This entry collects calculated values of the density and volume per atom for 9 crystals that contain phosphorus. All calculations were carried out in VASP at the PBE level.

```
crystal       structure  density (g/cm³)  volume per atom (Å³)
Al5GaAs3P3           Cm              3.3                 22.16
Al3Ga2AsP4          R3m              3.3                 21.39
Ga4In2SbAs4P         Pm              5.1                 26.15
Mo2PN             P-6m2              8.0                 12.23
CoReP              Pnma             12.8                 11.93
In2AsP               Cm              5.0                 28.01
MgW2P2O10            P1              5.3                 12.82
CaNi2P2          I4/mmm              5.1                 14.39
Ga4SbP2N          P-4m2              4.9                 20.17
```

Of all entries, the volume per atom is largest for In2AsP and smallest for CoReP, the values being 28.01 Å³ and 11.93 Å³ respectively. The volume per atom and the density tend to move in opposite directions: where the volume per atom is larger, the density is mostly lower. One departure from this pattern concerns Ga4In2SbAs4P and Ga4SbP2N. The volume per atom of Ga4In2SbAs4P is larger (26.15 Å³ against 20.17 Å³), while its density is higher (5.1 g/cm³ against 4.9 g/cm³). For Ga4In2SbAs4P, the mean atomic mass is 80.1 u, while for Ga4SbP2N it is 59.6 u. This difference accounts for the greater density of Ga4In2SbAs4P, despite its larger volume per atom. A mean volume per atom of 24.43 Å³ is found for the 4 entries that contain arsenic, compared with 14.31 Å³ for the rest of the table.

As a rule, PBE yields slightly larger volumes than measured, and the densities come out slightly too low as a result.